# Minimum direct gap and mean nearest-neighbour distance of crystals with the zinc-blende structure

In this example, 12 crystals with the zinc-blende structure are compared. Their minimum direct gap and mean nearest-neighbour distance were calculated with PBEsol+D3, using SIESTA.

| crystal | minimum direct gap (eV) | mean nearest-neighbour distance (Å) |
|---|---|---|
| SiC | 4.45 | 1.891 |
| GaP | 1.99 | 2.358 |
| AlSb | 1.62 | 2.667 |
| MgSe | 2.72 | 2.564 |
| MgO | 3.42 | 1.988 |
| GaN | 1.80 | 1.947 |
| AlAs | 2.04 | 2.460 |
| ZnS | 2.43 | 2.316 |
| BN | 8.87 | 1.565 |
| CdS | 1.26 | 2.507 |
| BP | 3.40 | 1.965 |
| CuI | 1.63 | 2.548 |

As a rule, crystals with a larger minimum direct gap are seen to have a smaller mean nearest-neighbour distance, although there are exceptions. Not all crystals follow the trend, as MgSe and GaN show. The minimum direct gap is larger for MgSe (2.72 eV versus 1.80 eV), but the mean nearest-neighbour distance of MgSe, 2.564 Å, is larger than that of GaN, 1.947 Å. The largest mean nearest-neighbour distance in the table is found for AlSb (2.667 Å), and the smallest mean nearest-neighbour distance for BN (1.565 Å).